## Log entry, crystals of space group P312: lattice parameter a, formation energy, density and band gap

Below are calculated lattice parameter a, formation energy, density and band gap for 14 crystals of space group P312. The method throughout is PBE, and the code is CP2K.

\begin{tabular}{lrrrr}
\hline
crystal & a (Å) & formation energy (eV/atom) & density (g/cm³) & band gap (eV) \\
\hline
Al10WMo & 4.9045 & -0.195 & 4.9 & 0.000 \\
TaAl10W & 4.9500 & -0.162 & 5.5 & 0.000 \\
TiNbAl10 & 4.9915 & -0.197 & 3.5 & 0.000 \\
NbAl10W & 4.9489 & -0.188 & 4.8 & 0.000 \\
TaNbAl10 & 5.0053 & -0.184 & 4.6 & 0.000 \\
NbAl10Mo & 4.9526 & -0.229 & 4.0 & 0.000 \\
PbBiSbO6 & 5.6137 & -0.887 & 7.2 & 0.605 \\
LiNiBrO6 & 4.8586 & -0.267 & 4.1 & 0.785 \\
LiNiIO6 & 5.0396 & -0.481 & 4.5 & 0.974 \\
LiNiClO6 & 4.7032 & -0.192 & 3.6 & 1.020 \\
PbSbPO6 & 5.0834 & -1.366 & 6.2 & 2.036 \\
BaGaAgF6 & 5.8811 & -2.676 & 4.5 & 2.741 \\
BaNaGaF6 & 5.6677 & -3.102 & 3.8 & 5.969 \\
BaLiGaF6 & 5.3304 & -3.145 & 4.0 & 6.114 \\
\hline
\end{tabular}

Do not expect a clean trend down the group here: in LiNiClO6 1.020 eV, LiNiBrO6 0.785 eV, LiNiIO6 0.974 eV the band gap neither rises nor falls throughout. Where the formation energy is higher, the band gap is usually smaller. Take LiNiClO6 (formation energy -0.192 eV/atom, band gap 1.020 eV) and NbAl10Mo (formation energy -0.229 eV/atom, band gap 0.000 eV). The first has the higher formation energy, but its band gap is larger, which goes against the trend. The 3 crystals that contain barium have a mean band gap of 4.941 eV. The others average 0.493 eV.